### Crystals that contain oxygen, calculated Debye temperature, Young's modulus, Poisson's ratio and mean nearest-neighbour distance

For 14 crystals that contain oxygen, the Debye temperature, Young's modulus, Poisson's ratio and mean nearest-neighbour distance were calculated at the PET-MAD-S 1.6+D3(BJ) level in UPET 0.3.1. The results are tabulated below.

| crystal | elastic Debye temperature (K) | Young's modulus (GPa) | Poisson's ratio | mean nearest-neighbour distance (Å) |
|---|---|---|---|---|
| VAgO3 (Fd-3m) | 367.35 | 99.9 | 0.391 | 1.9836 |
| ZnO (P4_2/mnm) | 356.64 | 91.7 | 0.391 | 1.9294 |
| SnSiO4 (P-42_1m) | 748.51 | 352.0 | 0.260 | 1.8237 |
| Ba2TiSnO6 (P4/mmm) | 567.52 | 273.4 | 0.225 | 2.1628 |
| SiSn2PbO8 (Cmmm) | 547.65 | 260.3 | 0.291 | 1.9191 |
| CaNb2O6 (C2/m) | 463.70 | 125.3 | 0.291 | 1.9088 |
| Ga3In3WO12 (R3) | 397.67 | 139.0 | 0.361 | 1.9390 |
| ZnO (zinc blende) | 381.35 | 105.9 | 0.382 | 1.9645 |
| AgPO3 (Fd-3m) | 618.03 | 263.1 | 0.306 | 1.8477 |
| TiSnO3 (P4mm) | 374.13 | 96.7 | 0.246 | 1.9430 |
| TaAgO3 (Fd-3m) | 385.72 | 161.6 | 0.291 | 2.1017 |
| AgNbO3 (Fd-3m) | 394.17 | 126.4 | 0.320 | 2.1035 |
| SrO (rock salt) | 445.87 | 150.5 | 0.231 | 2.5719 |
| TaNb2VO10 (P1) | 434.61 | 130.5 | 0.334 | 1.8014 |

The Young's modulus was highest for SnSiO4 (352.0 GPa) and lowest for ZnO (P4_2/mnm) (91.7 GPa). Crystals with a higher Debye temperature generally had a higher Young's modulus as well. Against the tendency, CaNb2O6 shows a higher Debye temperature than TaAgO3 (463.70 K vs. 385.72 K), while its Young's modulus is lower (125.3 GPa vs. 161.6 GPa). Of the entries, 4 contain tin. Their mean Young's modulus was 245.6 GPa, against 139.4 GPa for the others.